**Formation energy, maximum zone-centre phonon frequency without LO shift, elastic constant C11 and longitudinal speed of sound across a set of crystals that contain mercury**

These 16 crystals that contain mercury are listed with their formation energy, maximum zone-centre phonon frequency without LO shift, elastic constant C11 and longitudinal speed of sound, which we calculated with PBEsol in VASP 6.6.1.

```json
[
  {"crystal": "Ac2ZnHg (Heusler)", "formation energy (eV/atom)": -0.38, "max. phonon at Γ, no LO shift (cm⁻¹)": 88.07, "C11 (GPa)": 70.5, "longitudinal speed of sound (km/s)": 2.817},
  {"crystal": "LiGaHg2Te4 (I-4)", "formation energy (eV/atom)": -0.36, "max. phonon at Γ, no LO shift (cm⁻¹)": 344.71, "C11 (GPa)": 46.3, "longitudinal speed of sound (km/s)": 2.847},
  {"crystal": "Hg4TeSe2S (P-42m)", "formation energy (eV/atom)": -0.16, "max. phonon at Γ, no LO shift (cm⁻¹)": 229.56, "C11 (GPa)": 60.7, "longitudinal speed of sound (km/s)": 2.925},
  {"crystal": "MgHg2Te3 (I-4m2)", "formation energy (eV/atom)": -0.36, "max. phonon at Γ, no LO shift (cm⁻¹)": 253.91, "C11 (GPa)": 62.7, "longitudinal speed of sound (km/s)": 2.947},
  {"crystal": "MgHgTe2 (P3m1)", "formation energy (eV/atom)": -0.47, "max. phonon at Γ, no LO shift (cm⁻¹)": 242.92, "C11 (GPa)": 57.3, "longitudinal speed of sound (km/s)": 3.059},
  {"crystal": "LuHg (CsCl type)", "formation energy (eV/atom)": -0.54, "max. phonon at Γ, no LO shift (cm⁻¹)": 87.15, "C11 (GPa)": 108.6, "longitudinal speed of sound (km/s)": 3.063},
  {"crystal": "MgHg2Te2S (P3m1)", "formation energy (eV/atom)": -0.39, "max. phonon at Γ, no LO shift (cm⁻¹)": 346.45, "C11 (GPa)": 64.5, "longitudinal speed of sound (km/s)": 3.077},
  {"crystal": "Hg2SeS (P-4m2)", "formation energy (eV/atom)": -0.18, "max. phonon at Γ, no LO shift (cm⁻¹)": 226.60, "C11 (GPa)": 81.5, "longitudinal speed of sound (km/s)": 3.094},
  {"crystal": "HgS (zinc blende)", "formation energy (eV/atom)": -0.18, "max. phonon at Γ, no LO shift (cm⁻¹)": 170.82, "C11 (GPa)": 70.7, "longitudinal speed of sound (km/s)": 3.271},
  {"crystal": "Zn3Hg2Te5 (I-4m2)", "formation energy (eV/atom)": -0.28, "max. phonon at Γ, no LO shift (cm⁻¹)": 184.84, "C11 (GPa)": 76.4, "longitudinal speed of sound (km/s)": 3.271},
  {"crystal": "Na2HgO2 (I4/mmm)", "formation energy (eV/atom)": -1.11, "max. phonon at Γ, no LO shift (cm⁻¹)": 621.72, "C11 (GPa)": 76.1, "longitudinal speed of sound (km/s)": 3.599},
  {"crystal": "Cd2HgSeS2 (P3m1)", "formation energy (eV/atom)": -0.44, "max. phonon at Γ, no LO shift (cm⁻¹)": 286.31, "C11 (GPa)": 85.3, "longitudinal speed of sound (km/s)": 3.625},
  {"crystal": "ZnHg2S3 (I-4m2)", "formation energy (eV/atom)": -0.37, "max. phonon at Γ, no LO shift (cm⁻¹)": 288.65, "C11 (GPa)": 97.2, "longitudinal speed of sound (km/s)": 3.712},
  {"crystal": "ZnCdHgS3 (P3m1)", "formation energy (eV/atom)": -0.50, "max. phonon at Γ, no LO shift (cm⁻¹)": 322.84, "C11 (GPa)": 92.3, "longitudinal speed of sound (km/s)": 4.003},
  {"crystal": "ZrHgS3 (R-3c)", "formation energy (eV/atom)": -0.90, "max. phonon at Γ, no LO shift (cm⁻¹)": 384.85, "C11 (GPa)": 147.8, "longitudinal speed of sound (km/s)": 4.606},
  {"crystal": "Mg4HgS5 (R3m)", "formation energy (eV/atom)": -1.16, "max. phonon at Γ, no LO shift (cm⁻¹)": 393.62, "C11 (GPa)": 84.3, "longitudinal speed of sound (km/s)": 4.979}
]
```

A higher longitudinal speed of sound usually comes with a higher elastic constant C11 here, with some exceptions. Compare Na2HgO2 and LuHg. The longitudinal speed of sound of Na2HgO2 is higher (3.599 km/s against 3.063 km/s), but its elastic constant C11 is lower (76.1 GPa against 108.6 GPa). With longitudinal speed of sound values of 3.063 km/s and 3.077 km/s, LuHg and MgHg2Te2S are close. Their elastic constants C11, 108.6 GPa and 64.5 GPa, are far apart.